# The gap between filled and empty levels and maximum atomic spin moment of point defects in crystals that contain molybdenum

The calculations cover 6 point defects in crystals that contain molybdenum. They were run with PBE in GPAW 26.7.0. The table collects the resulting gap between filled and empty levels and maximum atomic spin moment. The geometries come from an earlier relaxation with PBEsol.

| crystal | crystal structure | defect | gap between filled and empty levels (eV) | max. spin moment of an atom (μB) |
|---|---|---|---|---|
| MoS2 | – | 4.17% P, sheet | 0.07 | 0.131 |
| WMoS4 | – | 25% In, sheet | 0.02 | 0.195 |
| W3MoO12 | P4 | 8.33% N | 0.00 | 0.215 |
| WMoO6 | Cmm2 | 4.17% N | 0.09 | 0.222 |
| WMoPb2O8 | I-4 | H interstitial, cell of 25 atoms | 0.43 | 0.741 |
| W2MoS6 | – | Mo-on-S antisite (next to 2 Mo and 1 W), sheet, cell of 27 atoms | 0.32 | 1.626 |

The gap between filled and empty levels is largest for the H interstitial in WMoPb2O8 (0.43 eV). It is smallest for W3MoO12 with 8.33% N (0.00 eV). The gap between filled and empty levels and the maximum atomic spin moment tend to go together. A larger gap between filled and empty levels mostly comes with a larger maximum atomic spin moment. Compare MoS2 with 4.17% P with W3MoO12 with 8.33% N. The gap between filled and empty levels of MoS2 with 4.17% P is larger, 0.07 eV against 0.00 eV. But the maximum atomic spin moment of MoS2 with 4.17% P is smaller, 0.131 μB against 0.215 μB.